Using UPET 0.3.1 with PET-OMat-S+D3(BJ), we obtained the mean nearest-neighbour distance and density of 11 crystals of space group R3m, listed below. Mean atomic masses are taken from the chemical formulas rather than from the calculations.

| crystal | mean nearest-neighbour distance (Å) | density (g/cm³) | mean atomic mass (u) |
|---|---|---|---|
| WMoS4 | 2.4021 | 6.44 | 68 |
| InTe | 2.8229 | 5.71 | 121 |
| SbAsTeSe2 | 2.7833 | 6.16 | 96 |
| NaAgCl2 | 2.5989 | 3.06 | 50 |
| GaInN2 | 2.0026 | 6.48 | 53 |
| Al2Ga3P5 | 2.3574 | 3.44 | 42 |
| Al4AsP3 | 2.3700 | 2.75 | 34 |
| MgCdSeS | 2.4919 | 4.04 | 62 |
| Hf2AgIrSn2 | 2.6969 | 11.55 | 149 |
| Y2Sc2AlN5 | 2.2529 | 5.11 | 36 |
| WTeSe | 2.6054 | 9.75 | 130 |

As a general tendency, the density is higher in crystals whose mean atomic mass is higher. Compare InTe and GaInN2: the mean atomic mass is higher for InTe (121 u against 53 u), while the density of InTe is lower (5.71 g/cm³ against 6.48 g/cm³). What makes InTe less dense than GaInN2, even with heavier atoms, is the volume per atom, 35.228 Å³ compared with 13.610 Å³. At the two ends of the density range sit Hf2AgIrSn2, with 11.55 g/cm³, and Al4AsP3, with 2.75 g/cm³. The mean density comes to 3.77 g/cm³ across the 3 crystals that contain aluminium, and to 6.65 g/cm³ across the others.

The calculations say nothing about whether each of these crystals can be made, and a few are so far only on paper.